## Band gap and effective hole mass in crystals of four elements

This table covers 6 crystals of four elements. It gives their band gap and effective hole mass, calculated with r2SCAN+rVV10. The program was VASP 6.6.1. The crystal structures were relaxed beforehand with a different method, PBEsol. Mean atomic mass comes from the chemical formula alone, not from the calculations.

| crystal | structure | band gap (eV) | hole mass (mₑ) | mean atomic mass (u) |
|---|---|---|---|---|
| Ti2SnPb3O9 | P4mm | 2.0 | 0.597 | 65.34 |
| ScTaGe2O6 | Pmm2 | 1.9 | 0.643 | 46.72 |
| AlGa3AsP3 | Cm | 1.7 | 0.230 | 50.50 |
| AlInCu2Te4 | I-4 | 1.0 | 0.208 | 97.41 |
| GaInB2N4 | P3m1 | 0.8 | 0.590 | 32.77 |
| Ti2GaTlS6 | Pmm2 | 0.4 | 0.671 | 56.22 |

The band gap ranges from 0.4 eV for Ti2GaTlS6 to 2.0 eV for Ti2SnPb3O9. The band gap does not predict the mean atomic mass here. No clear tendency is visible. Split the table. The 3 crystals that contain gallium average 1.0 eV in band gap. The others average 1.6 eV.